Calculated volume per atom and maximum atomic spin moment for crystals of space group P2_1/c

For 10 crystals of space group P2_1/c, PBE+U calculations in VASP 6.6.1 yield the volume per atom and maximum atomic spin moment shown in the table. The formula alone sets the mean atomic mass, so this column is not a calculated result.

| crystal | mean atomic mass (u) | volume per atom (Å³) | max. spin moment of an atom (μB) |
|---|---|---|---|
| K4Mn2O5 | 31 | 17.8 | 4.0 |
| V2MoO6 | 33 | 10.9 | 1.8 |
| Na3CoF6 | 24 | 12.9 | 3.3 |
| Gd2S2O | 79 | 20.3 | 6.9 |
| Na3CrB2O6 | 20 | 11.2 | 2.9 |
| K6Mn2O7 | 30 | 19.1 | 2.9 |
| Eu2BIO3 | 70 | 19.6 | 6.7 |
| FeAgPO4 | 37 | 15.1 | 3.7 |
| MnIn2FeO6 | 44 | 11.4 | 4.3 |
| Li3VF6 | 19 | 10.6 | 1.9 |

Gd2S2O has the largest maximum atomic spin moment in the table, at 6.9 μB, and V2MoO6 the smallest, at 1.8 μB. Crystals with a higher mean atomic mass mostly have a larger maximum atomic spin moment as well. The trend fails for V2MoO6 against Na3CoF6: V2MoO6 leads in mean atomic mass (33 u against 24 u), but its maximum atomic spin moment is smaller (1.8 μB against 3.3 μB).